Crystals that contain titanium: volume per atom, formation energy and density of states near the Fermi level

The following table gathers 12 crystals that contain titanium, together with their volume per atom, formation energy and density of states near the Fermi level as calculated at the r2SCAN level in the unnamed plane-wave code. The mean atomic mass is included for comparison. It follows from the formula rather than from any calculation.

| crystal | volume per atom (Å³) | formation energy (eV/atom) | mean atomic mass (u) | DOS within 0.2 eV of the Fermi level (states/eV per atom) |
|---|---|---|---|---|
| TiW2 (Cmmm) | 15.9 | -0.03 | 138.52 | 0.89 |
| Ti3W3Sb2 (R32) | 16.7 | -0.16 | 117.33 | 0.43 |
| TiFe (CsCl type) | 12.7 | -0.24 | 51.86 | 0.19 |
| TiAl3 (Pmm2) | 16.0 | -0.27 | 32.20 | 0.61 |
| Ti2VGe6 (C222) | 15.3 | -0.30 | 64.72 | 0.38 |
| TiNbC (R3m) | 13.7 | -0.66 | 50.93 | 0.70 |
| TiTa2VC4 (P4/mmm) | 10.4 | -0.79 | 63.59 | 0.39 |
| Ti3C2 (P-3m1) | 12.1 | -0.90 | 33.52 | 0.67 |
| TiTa2NbN4 (Pmm2) | 10.5 | -1.39 | 69.84 | 0.45 |
| ZrHfTi2N2 (Amm2) | 14.0 | -1.40 | 65.58 | 0.45 |
| Ti2N (I4_1/amd) | 12.6 | -1.45 | 36.58 | 0.41 |
| TiGaO3 (cubic perovskite) | 11.3 | -2.04 | 33.12 | 0.29 |

If you plot the formation energy against the volume per atom, most points follow a rising trend, so a larger volume per atom usually means a higher formation energy. You can see an exception in Ti2N and TiTa2VC4: Ti2N has the larger volume per atom of the two, 12.6 Å³ compared with 10.4 Å³, and still its formation energy (-1.45 eV/atom) is lower than that of TiTa2VC4 (-0.79 eV/atom).

With volumes per atom of 12.7 Å³ and 12.6 Å³, TiFe and Ti2N are practically alike in this respect, but their formation energies of -0.24 eV/atom and -1.45 eV/atom are clearly apart. The volume per atom ranges from 10.4 Å³ for TiTa2VC4 up to 16.7 Å³ for Ti3W3Sb2.